For 9 crystals of three elements I calculated the band gaps with vdW-DF2, using SIESTA 5.4.2, and collected the results in the table below. The crystal structures were relaxed beforehand with PBEsol, not with the method used for these values. Unlike the other columns, the mean atomic mass is simply worked out from the formula.

| crystal | structure | band gap (eV) | mean atomic mass (u) |
|---|---|---|---|
| TaTeS | I-4m2 | 0.0 | 113.54 |
| AlInAs2 | P-4m2 | 0.8 | 72.91 |
| CoNiRu | P2_1/m | 0.0 | 72.90 |
| Ba3In2O6 | I4/mmm | 1.0 | 67.06 |
| AlFe2Sn | P-3m1 | 0.0 | 64.35 |
| Al2GaAs3 | Imm2 | 1.5 | 58.08 |
| GaInN2 | Cm | 0.6 | 53.14 |
| Mn2ZnS3 | Immm | 0.0 | 45.24 |
| CrCuS2 | R3m | 0.4 | 44.92 |

There is no clear trend linking mean atomic mass and band gap among the entries here.